This table collects calculated values for 14 crystals of three elements. The properties shown are transverse speed of sound and minimum optical phonon frequency, and every value comes from PBE calculations in SIESTA.

```
crystal,structure,transverse speed of sound (km/s),min. optical phonon at Γ (cm⁻¹)
GaCuO2,P6_3/mmc,2.986,47.89
LiNbO3,R3c,3.025,136.28
Na6ZnCd2,C2/m,1.527,24.46
Li2LaAl,Heusler,2.765,161.29
NiPtW2,Pmmm,2.344,86.42
CdCuO2,P-4m2,2.238,138.17
NaCdP,P6_3mc,1.906,22.43
ZnCdSe2,Pmc2_1,1.881,34.51
Rb2MoO4,spinel,2.178,16.88
MgGeN2,R-3m,5.274,215.41
Cd2SeS,P-4m2,1.731,44.39
GaTlF4,I-4m2,1.010,-59.56
Li2LaGa,Heusler,2.258,92.82
YScN2,P3m1,3.385,218.80
```

As a rule, crystals with a higher minimum optical phonon frequency also have a higher transverse speed of sound, though the rule does not hold in every case. One exception is given by CdCuO2 and GaCuO2, with values of minimum optical phonon frequency of 138.17 cm⁻¹ and 47.89 cm⁻¹ and values of transverse speed of sound of 2.238 km/s and 2.986 km/s. Here the crystal with the higher minimum optical phonon frequency, CdCuO2, has the lower transverse speed of sound. Let us look at one more case that does not follow the pattern. For Cd2SeS the minimum optical phonon frequency is 44.39 cm⁻¹ and for Rb2MoO4 it is 16.88 cm⁻¹, so Cd2SeS has the higher minimum optical phonon frequency. Even so, its transverse speed of sound of 1.731 km/s is lower than the value of 2.178 km/s for Rb2MoO4. The crystal with the highest minimum optical phonon frequency is YScN2 (218.80 cm⁻¹), and the one with the lowest minimum optical phonon frequency is GaTlF4 (-59.56 cm⁻¹).

Imaginary phonon frequencies are shown in the table as negative numbers. If one appears, we can conclude that the structure is not stable in the form given here.